## Calculated volume per atom, band gap on the k-point mesh and maximum atomic spin moment of crystals that contain vanadium

For 11 crystals that contain vanadium we computed the volume per atom, band gap on the k-point mesh and maximum atomic spin moment at the PBE+U level in VASP 6.6.1. The results are given in the following table. Gaps under 0.1 eV are given as zero. We list the mean atomic mass for reference. It is taken from the formula rather than computed.

```
crystal             volume per atom (Å³)  mean atomic mass (u)  gap on the k-point mesh (eV)  max. spin moment of an atom (μB)
K2VOF5 (C2/c)                      17.47                  26.7                          3.27                               0.0
VCrMoO7 (P-1)                      14.82                  31.1                          2.53                               2.9
Na2VZnF7 (Imma)                    13.51                  26.8                          2.48                               1.9
La3VO6 (Cmc2_1)                    16.27                  56.4                          1.78                               1.9
CaVNiO4 (Pmmn)                     12.23                  30.5                          1.73                               1.8
Rb2Li3VO4 (Ibam)                   14.62                  30.7                          1.66                               1.8
MgVSb2O6 (R3)                      13.33                  41.5                          1.53                               1.0
VWO4 (Pna2_1)                      11.26                  49.8                          1.11                               1.9
Sr8VPt3O16 (I-4)                   14.31                  56.9                          0.61                               1.0
V2Co2O3F9 (C2)                     13.37                  27.4                          0.00                               3.1
Ca5V4NiO15 (P-3m1)                 11.60                  28.1                          0.00                               1.7
```

The volume per atom and the maximum atomic spin moment appear unrelated in this table, at least in any clear way.